**Table of change in volume per atom and density of states near the Fermi level for point defects in crystals that contain tin**

This table gives calculated change in volume per atom and density of states near the Fermi level for 13 point defects in crystals that contain tin. The method is PBE, and the calculations were done in the unnamed code.

```
crystal       crystal structure                      defect  change in volume (%)  DOS within 0.4 eV of the Fermi level (states/eV per atom)
La3Sn4                     Cmcm  Ga-doped, cell of 28 atoms                 −0.86                                                        0.6
SiGe5Sn2                    R3m                    12.5% Bi                  1.43                                                        0.1
Cu5AuSn2                   Amm2                    12.5% Pb                  1.13                                                        0.3
Li3Ag3Sn2                  Pmm2  Sb-doped, cell of 32 atoms                  0.30                                                        0.3
Cd2SnSe3                  P-3m1  Sb-doped, cell of 24 atoms                  0.03                                                        0.1
Sr4Sn2BiSbP4               I4mm  Ca-doped, cell of 24 atoms                 −1.22                                                        0.3
Ge4Sn                      C2/m                     12.5% P                 −1.53                                                        0.2
Cu3AuSn4                   P2/m  Bi-doped, cell of 32 atoms                  1.05                                                        0.4
Si2GeSn                    P3m1                    12.5% Ga                  0.41                                                        0.1
Ag6SnSb                    Pmm2  Al-doped, cell of 32 atoms                 −1.37                                                        0.3
Zr2SnC                 P6_3/mmc   B-doped, cell of 32 atoms                  0.88                                                        0.4
HfGe2Sn                     R3m                      25% As                 −0.41                                                        0.4
Na6ZnSn2                   C2/m                    12.5% Sb                 −0.45                                                        0.2
```

Knowing the density of states near the Fermi level of a crystal here says little about its change in volume per atom. SiGe5Sn2 with 12.5% Bi has the largest change in volume per atom in the table, 1.43 %. The smallest change in volume per atom belongs to Ge4Sn with 12.5% P, at −1.53 %.